Using PBEsol as implemented in GPAW 26.7.0, we computed the net spin moment per atom and density of states near the Fermi level of 9 films that contain cobalt. The table below summarizes these values. The calculations start from structures that had already been relaxed with PBE.

| crystal | crystal structure | film | net moment per atom (μB) | DOS within 0.2 eV of the Fermi level (states/eV per atom) |
|---|---|---|---|---|
| ZrTiCoSi2(100) | I-4m2 | 7.6 Å | 0.1 | 0.8 |
| AlCoCu(110) | half-Heusler | 7.8 Å | 0.2 | 0.9 |
| Al2CoRh(110) | P4/mmm | 4.2 Å | 0.2 | 1.0 |
| AlCo(10-10) | R-3m | 3.9 Å | 0.4 | 1.0 |
| CoCu2(0001) | P-3m1 | 6.3 Å | 0.5 | 1.1 |
| CoCu(11-20) | WC type | 6.2 Å | 0.9 | 1.1 |
| Hf2Fe3Co5(110) | – | 10 Å, Hf at the surface | 1.3 | 0.6 |
| Co2Rh(010) | Immm | 9.0 Å | 1.6 | 1.5 |
| FeCo(110) | CsCl type | 12.1 Å | 2.3 | 0.7 |

No clear connection between the net spin moment per atom and the density of states near the Fermi level emerges from these values. The 3 crystals that contain aluminium have a mean net spin moment per atom of 0.3 μB, while the others average 1.1 μB. The values of the net spin moment per atom span from 0.1 μB, found for ZrTiCoSi2(100), to 2.3 μB, found for FeCo(110).